# Band gap and formation energy of crystals of space group P-1 that contain oxygen

I calculated the band gap and formation energy of 17 crystals of space group P-1 that contain oxygen with PBE in SIESTA, and the table below lists the results.

```
crystal	band gap (eV)	formation energy (eV/atom)
CaGe2O5	2.2	-2.08
Y5Al3O12	5.2	-3.37
La4ScIn3O12	3.1	-2.88
Na4Ta3SbO12	2.5	-2.39
Zn2AsHO5	2.3	-1.35
Ta4S5O5	0.0	-1.64
ZnAl3GaCdO8	1.9	-2.14
SrCaMg2O8	2.8	-1.83
Y4Ti3NiO12	0.0	-3.15
Hf2TiNbO8	0.0	-3.16
SiGe2SnO8	0.9	-1.65
Na4TaSb3O12	1.7	-1.70
MgGe2O5	2.0	-1.90
Nb4S5O5	0.0	-1.57
Y4TiNi3O12	0.0	-2.62
Y2TaNbO8	2.3	-3.19
Zn2PHO5	3.4	-1.78
```

I find no clear relation between the band gap and the formation energy in this table. The 4 crystals that contain yttrium have a mean formation energy of -3.08 eV/atom, the others one of -2.01 eV/atom.